# Results for crystals of space group P-6m2 that contain silver: basal-plane product of resistivity and mean free path, transverse speed of sound and c-axis Drude plasma energy

Using the unnamed code at the PBEsol level, we obtain the basal-plane product of resistivity and mean free path, transverse speed of sound and c-axis Drude plasma energy of 10 crystals of space group P-6m2 that contain silver, listed in the table. We compute the mean atomic mass from the formula rather than from the simulations.

| crystal | basal-plane product of resistivity and mean free path (×10⁻¹⁶ Ω m²) | transverse speed of sound (km/s) | mean atomic mass (u) | c-axis Drude plasma energy (eV) |
|---|---|---|---|---|
| TiAgPt2 | 5.85 | 1.92 | 136.5 | 2.59 |
| InAg2Au | 10.77 | 1.48 | 131.9 | 7.11 |
| Ag2AuPd | 8.49 | 1.78 | 129.8 | 6.50 |
| GaAg2Au | 10.22 | 1.65 | 120.6 | 6.76 |
| AgSn3 | 8.67 | 1.07 | 116.0 | 6.39 |
| TiTaAg2 | 10.55 | 2.03 | 111.1 | 4.12 |
| InCuAg2 | 11.44 | 1.69 | 98.5 | 7.94 |
| NiAg3 | 7.79 | 2.07 | 95.6 | 5.40 |
| TiGa2Ag | 12.27 | 2.73 | 73.8 | 2.37 |
| TiAl2Ag | 13.23 | 3.45 | 52.4 | 2.06 |

- In most cases a higher c-axis Drude plasma energy comes with a lower transverse speed of sound.
- A case that does not fit is the comparison of InCuAg2 (c-axis Drude plasma energy 7.94 eV, transverse speed of sound 1.69 km/s) with AgSn3 (c-axis Drude plasma energy 6.39 eV, transverse speed of sound 1.07 km/s), where the higher c-axis Drude plasma energy is accompanied by a higher transverse speed of sound.
- NiAg3 and TiAgPt2 also depart from the tendency. NiAg3 has the higher c-axis Drude plasma energy of the two, at 5.40 eV against 2.59 eV, yet its transverse speed of sound of 2.07 km/s is higher than the 1.92 km/s of TiAgPt2.